Below are band gap, effective electron mass and volume per atom for 8 crystals of space group Cm. Every value comes from PBE+D3 calculations done in CP2K 2026.2.

| crystal | band gap (eV) | electron mass (mₑ) | volume per atom (Å³) |
|---|---|---|---|
| AlGa2InSe6 | 0.370 | 0.162 | 23.92 |
| Al2GaInSb2AsP | 0.484 | 0.064 | 26.98 |
| Al4In8SbAsP10 | 0.557 | 0.084 | 24.97 |
| AlGa2InS6 | 1.001 | 0.165 | 20.30 |
| AlGa2InO6 | 1.686 | 0.234 | 11.40 |
| LuAlGaInO6 | 2.015 | 0.284 | 11.73 |
| LuGa3O6 | 2.111 | 0.258 | 12.05 |
| MgZn3S4 | 2.300 | 0.191 | 20.43 |

Looking down the effective electron mass column, the values run from 0.064 mₑ for Al2GaInSb2AsP to 0.284 mₑ for LuAlGaInO6. Set side by side, volume per atom and effective electron mass mostly run against each other, a larger volume per atom going with a smaller effective electron mass. Not every pair follows the tendency. The volume per atom of LuAlGaInO6 is larger than that of AlGa2InO6 (11.73 Å³ versus 11.40 Å³), while its effective electron mass of 0.284 mₑ is larger than the 0.234 mₑ of AlGa2InO6. Among the 3 crystals that contain oxygen, the mean effective electron mass comes to 0.259 mₑ, while the others have a mean of 0.133 mₑ.